**Effective hole mass and minimum direct gap across crystals that contain antimony**

What follows is a table of 15 crystals that contain antimony. The effective hole mass and minimum direct gap in it were calculated at the GLLB-SC level with GPAW. The crystal structures were relaxed beforehand with PBE+D3(BJ), not with the method used for these values. Only the mean atomic mass is not a result of the calculations, since it is just the formula weight divided by the number of atoms.

```
crystal       structure  hole mass (mₑ)  mean atomic mass (u)  minimum direct gap (eV)
SbI3                R-3           1.456                125.62                      3.1
BiSbI6             P312           0.838                136.52                      2.9
BiSbS2I2         Pmn2_1           0.623                108.11                      2.8
Sb2IBrO2           P4mm           0.784                 80.39                      2.8
TaSbCl8            Cmmm           0.821                 58.63                      2.2
Sb2Se3             Pnma           0.482                 96.09                      1.5
Sb2Te2ICl          P3m1           0.673                110.18                      1.1
Sb2TeSeS            R3m           0.791                 96.43                      0.9
Sb2Te2S             R3m           0.135                106.16                      0.7
Bi2Sb2Te4SeS         Cm           0.110                128.29                      0.7
Bi3SbTe4Se2          Cm           0.101                141.70                      0.7
Bi3SbTe3S3           Pm           0.237                122.77                      0.6
Sb4Te4SeS            Cm           0.091                110.85                      0.5
Bi2Sb2Te5Se          Pm           0.087                137.85                      0.5
Bi3SbTe4Se2          Pm           0.096                141.70                      0.4
```

Of all the entries, Bi3SbTe4Se2 (Pm) has the smallest minimum direct gap (0.4 eV), while SbI3 has the largest (3.1 eV). Looking down the columns, crystals with a larger effective hole mass usually also show a larger minimum direct gap.

Compare Sb2TeSeS with BiSbS2I2. Although Sb2TeSeS has the larger effective hole mass, 0.791 mₑ against 0.623 mₑ, its minimum direct gap of 0.9 eV is smaller than that of BiSbS2I2, 2.8 eV. If you take the 9 entries that contain tellurium, their minimum direct gap averages 0.7 eV. For the others the average is 2.5 eV. The effective hole mass hardly separates Sb2IBrO2 (0.784 mₑ) from Sb2TeSeS (0.791 mₑ), but the minimum direct gap does: 2.8 eV for the first and 0.9 eV for the second.